Band gaps computed for a set of crystals that contain beryllium

Below are the calculated band gaps of 8 crystals that contain beryllium. The calculations used rSCAN as implemented in GPAW. Before these calculations, all structures were relaxed with PBEsol. The mean atomic mass depends only on the formula of a crystal and is therefore not part of the calculated results.

| crystal | structure | mean atomic mass (u) | band gap (eV) |
|---|---|---|---|
| BeO | wurtzite | 12.51 | 8.48 |
| MgBe3O4 | Pm | 14.42 | 6.36 |
| Na2Be3S4 | P-6m2 | 22.36 | 2.78 |
| Zn2BeSeS2 | P3m1 | 47.14 | 2.61 |
| Be4Te3Se | P-4m2 | 62.23 | 2.22 |
| BeCo | CsCl type | 33.97 | 0.00 |
| BeFeNiSi | F-43m | 37.91 | 0.00 |
| BeGeAs2 | P3m1 | 57.87 | 0.00 |

There is a general tendency for a larger band gap to go with a lower mean atomic mass. A departure from this pattern is seen for Zn2BeSeS2 and BeCo. Their band gaps are 2.61 eV and 0.00 eV, so Zn2BeSeS2 has the larger band gap, but the mean atomic masses are 47.14 u and 33.97 u, so the mean atomic mass of Zn2BeSeS2 is higher. The comparison of Be4Te3Se with BeFeNiSi also runs against the tendency. The band gap of Be4Te3Se is larger (2.22 eV versus 0.00 eV), but its mean atomic mass is higher (62.23 u versus 37.91 u).